**Table of maximum atomic spin moment and effective electron mass for crystals that contain caesium**

Calculations with PBEsol in VASP gave the maximum atomic spin moment and effective electron mass shown here for 8 crystals that contain caesium.

| crystal | structure | max. spin moment of an atom (μB) | electron mass (mₑ) |
|---|---|---|---|
| CsRbMnH6 | F-43m | 3.1 | 2.916 |
| CsKMnF4 | I4mm | 4.5 | 0.475 |
| CsKMnH6 | F-43m | 3.1 | 2.959 |
| CsMnCl3 | R-3m | 4.4 | 1.431 |
| Cs2MnF4 | I4/mmm | 4.5 | 0.430 |
| CsMnH3 | cubic perovskite | 4.2 | 0.322 |
| Cs2NiO2 | I4/mmm | 1.2 | 3.930 |
| CsCrS2 | R-3m | 2.9 | 0.486 |

A larger effective electron mass mostly goes with a smaller maximum atomic spin moment in this set. The tendency does not hold in every case. Compare CsKMnF4 and CsMnH3: the former has the larger effective electron mass (0.475 mₑ against 0.322 mₑ), but its maximum atomic spin moment is larger (4.5 μB against 4.2 μB).